## Crystals that contain zinc: formation energy and volume per atom

The table lists the formation energy and volume per atom of 11 crystals that contain zinc, as calculated with PBEsol+D3 in SIESTA.

```
crystal             formation energy (eV/atom)  volume per atom (Å³)
Zn4Ge2SnPbAs8 (C2)                       -0.05                23.748
ZnTe (P6_3mc)                            -0.18                28.240
ZnCd2Te3 (Pm)                            -0.24                31.494
Zn2HgSe2S (I-4m2)                        -0.51                22.987
Zn2SeS (Cm)                              -0.67                20.598
MgZn3Se2S2 (P3m1)                        -0.90                21.131
Mg3Zn3Se4O2 (R32)                        -0.92                19.274
ZnCd3O4 (P-43m)                          -1.17                15.009
K2Zn6O7 (P4_2/mnm)                       -1.56                12.800
MgZn2O3 (Cm)                             -1.94                11.763
Mg2Zn3CdO6 (P3m1)                        -1.95                 9.968
```

The formation energy mostly increases along with the volume per atom. This does not hold for ZnCd2Te3 and Zn4Ge2SnPbAs8. The volume per atom of ZnCd2Te3 is larger, 31.494 Å³ against 23.748 Å³, while its formation energy is lower, -0.24 eV/atom against -0.05 eV/atom.

For the 5 crystals that contain oxygen, the volume per atom averages 13.763 Å³. The remaining crystals average 24.700 Å³. The volume per atom ranges from 9.968 Å³ for Mg2Zn3CdO6 to 31.494 Å³ for ZnCd2Te3.